The change in volume per atom and distance to the site's neighbours of 15 arsenic-doped crystals were computed with CP2K, using rev-vdW-DF2, and are shown in the following table.

| crystal | crystal structure | defect | change in volume (%) | mean distance to neighbours (Å) |
|---|---|---|---|---|
| GePb | zinc blende | As-doped, cell of 32 atoms | 0.641 | 2.840 |
| TaWSeS3 | P3m1 | As-doped, cell of 24 atoms | 0.593 | 2.560 |
| Si3C | P-4m2 | As-doped, +1.2% biaxial strain in the (001) plane, cell of 32 atoms | -0.094 | 2.349 |
| TaMoSe2S2 | P-6m2 | As-doped, cell of 24 atoms | -0.633 | 2.562 |
| Ge7Sn | P3m1 | As-doped, cell of 32 atoms | -0.834 | 2.576 |
| In2TeSe | R3m | As-doped, cell of 28 atoms | -1.118 | 2.682 |
| HfTe2 | CdI2 type | As-doped, cell of 27 atoms | -1.293 | 2.635 |
| PdTe2 | Pa-3 | As-doped, cell of 24 atoms | -1.356 | 2.690 |
| Se | P3_121 | As-doped, cell of 27 atoms | -1.398 | 2.533 |
| Mo4Se7S | R3m | As-doped, cell of 24 atoms | -1.489 | 2.546 |
| ScInTe3 | Cmc2_1 | As-doped, cell of 30 atoms | -1.594 | 2.659 |
| HgCdTe2 | P-4m2 | As-doped, cell of 32 atoms | -1.622 | 2.625 |
| Sn3PbTe4 | Cmmm | As-doped, cell of 32 atoms | -1.833 | 3.028 |
| HfSnTe2S2 | Imma | As-doped, cell of 24 atoms | -2.054 | 2.715 |
| SnS2 | Fd-3m | As-doped, cell of 24 atoms | -2.105 | 2.540 |

No crystal in the table exceeds the distance to the site's neighbours of As-doped Sn3PbTe4, which is 3.028 Å, and none falls below that of As-doped Si3C, which is 2.349 Å. Sorting the crystals by change in volume per atom does not bring the distance to the site's neighbours into any recognisable order. If we separate the 7 crystals that contain tellurium from the rest, their mean distance to the site's neighbours is 2.719 Å, against 2.563 Å for the rest.